This table gathers calculated mean nearest-neighbour distance, formation energy and density for 10 crystals of space group P3m1. The calculations were done in UPET 0.3.1 with PET-MAD-S 1.6. The mean atomic mass in the table is not a result of the calculations. It follows directly from the formula.

\begin{tabular}{lrrrr}
\hline
crystal & mean nearest-neighbour distance (Å) & mean atomic mass (u) & formation energy (eV/atom) & density (g/cm³) \\
\hline
In2BAs2N & 2.0983 & 67 & -0.028 & 5.937 \\
Ti2W3CN4 & 2.1442 & 72 & -0.918 & 11.837 \\
Ta2VCN2 & 2.1673 & 75 & -1.048 & 12.168 \\
Ti3Ta5C4 & 2.2886 & 91 & -0.681 & 11.331 \\
Mg2Zn2SeS3 & 2.3814 & 44 & -1.294 & 3.352 \\
Ga5InAs6 & 2.4658 & 76 & -0.417 & 5.318 \\
AlGaIn2As4 & 2.5210 & 78 & -0.419 & 5.073 \\
Mg2Hg4Te3S3 & 2.6427 & 111 & -0.605 & 6.246 \\
Ge5SnTeSe5 & 2.7006 & 84 & -0.175 & 5.508 \\
HgPbTeS & 2.7727 & 142 & -0.236 & 6.711 \\
\hline
\end{tabular}

The mean nearest-neighbour distance spans from 2.0983 Å for In2BAs2N to 2.7727 Å for HgPbTeS. The mean nearest-neighbour distance and the mean atomic mass mostly rise together here. Mg2Zn2SeS3 and Ti2W3CN4 go against this. Although Mg2Zn2SeS3 has the larger mean nearest-neighbour distance of the two, 2.3814 Å against 2.1442 Å, its mean atomic mass is lower, 44 u against 72 u.